The minimum direct gap, density and mean nearest-neighbour distance below were calculated for 6 crystals that contain tin with revPBE+D3(BJ), using SIESTA 5.4.2. Mean atomic masses come from the formulas, not from the calculations.

| crystal | structure | mean atomic mass (u) | minimum direct gap (eV) | density (g/cm³) | mean nearest-neighbour distance (Å) |
|---|---|---|---|---|---|
| ZnSnN2 | Pna2_1 | 53 | 0.3 | 6.4 | 2.06 |
| MgSnO2 | P2_1/m | 44 | 2.2 | 4.6 | 2.06 |
| SnO2 | rutile | 50 | 0.3 | 6.5 | 2.10 |
| Sn3PbO4 | Pmm2 | 78 | 1.7 | 7.1 | 2.27 |
| Cu2ZnSnS4 | I-4 | 55 | 0.4 | 4.6 | 2.31 |
| SnSeS | P3m1 | 77 | 0.9 | 5.4 | 2.66 |

In most cases, a crystal with a higher mean atomic mass also has a larger mean nearest-neighbour distance. Compare ZnSnN2 and SnO2: the mean atomic mass of ZnSnN2 is higher (53 u against 50 u), but its mean nearest-neighbour distance is smaller (2.06 Å against 2.10 Å).